The outward shift of the neighbours, defect formation energy, maximum shift of a host atom and gap between filled and empty levels of point defects in crystals that contain tin

In this example, VASP 6.6.1 and PBE+D3(BJ) were used to calculate the outward shift of the neighbours, defect formation energy, maximum shift of a host atom and gap between filled and empty levels for 12 point defects in crystals that contain tin, and the results are collected in the table below.

| crystal | crystal structure | defect | mean outward shift of neighbours (Å) | defect formation energy (eV) | max. shift of a host atom (Å) | gap between filled and empty levels (eV) |
|---|---|---|---|---|---|---|
| Sn4SeS7 | Cm | Sn vacancy (site 3 of 4), cell of 23 atoms | −0.003 | 3.5 | 1.10 | 0.786 |
| GeSn3Se8 | P2/m | Sn vacancy (site 3 of 3), cell of 23 atoms | 0.187 | 3.2 | 1.06 | 0.000 |
| HfSnSe4 | P-3m1 | Sn vacancy, cell of 23 atoms | −0.080 | 2.9 | 0.98 | 0.259 |
| ZrSnS4 | P2/m | Sn vacancy, cell of 23 atoms | −0.065 | 3.4 | 0.87 | 0.299 |
| HfSnSe2S2 | P3m1 | Sn-on-Se antisite (next to 3 Sn), cell of 24 atoms | 0.103 | 1.1 | 0.66 | 0.091 |
| TiSn2Se6 | P-3m1 | Ti vacancy, cell of 35 atoms | −0.082 | 4.7 | 0.64 | 0.000 |
| GeSnSe3S | Pm | Se vacancy (site 2 of 6), cell of 23 atoms | 0.009 | 1.3 | 0.59 | 0.000 |
| SnSe2 | P6_3mc | Se vacancy (site 1 of 2), −3% biaxial strain in the (0001) plane, cell of 23 atoms | −0.007 | 1.3 | 0.55 | 0.000 |
| TiSnSeS3 | P3m1 | Ti-on-Sn antisite, cell of 24 atoms | −0.098 | −2.1 | 0.14 | 0.000 |
| SnC | P6_3mc | C vacancy (site 1 of 2), cell of 31 atoms | −0.071 | 1.9 | 0.12 | 0.000 |
| TiSnS4 | P-3m1 | S-on-Sn antisite, −1.2% biaxial strain in the (0001) plane, cell of 24 atoms | −0.106 | 2.3 | 0.11 | 0.235 |
| HfSnS4 | P-3m1 | S-on-Sn antisite, cell of 24 atoms | −0.098 | 2.8 | 0.10 | 0.931 |

Among these crystals, the Sn vacancy in Sn4SeS7 has the largest maximum shift of a host atom (1.10 Å). The smallest value, 0.10 Å, is found for the S-on-Sn antisite in HfSnS4. Next, compare outward shift of the neighbours and maximum shift of a host atom. In this table, a larger outward shift of the neighbours usually goes along with a larger maximum shift of a host atom. Looking closely, the Se vacancy in GeSnSe3S and the Sn vacancy in HfSnSe4 do not fit the pattern. The outward shift of the neighbours is 0.009 Å for the Se vacancy in GeSnSe3S and −0.080 Å for the Sn vacancy in HfSnSe4, while the maximum shift of a host atom is 0.59 Å for the Se vacancy in GeSnSe3S and 0.98 Å for the Sn vacancy in HfSnSe4, so the maximum shift of a host atom of the Se vacancy in GeSnSe3S is smaller. Splitting the table into two groups helps. Those that contain selenium, 8 crystals in all, average 0.72 Å in maximum shift of a host atom, compared with 0.30 Å for the rest. Here every defect is neutral, and the energies assume that atoms are exchanged with the pure elements.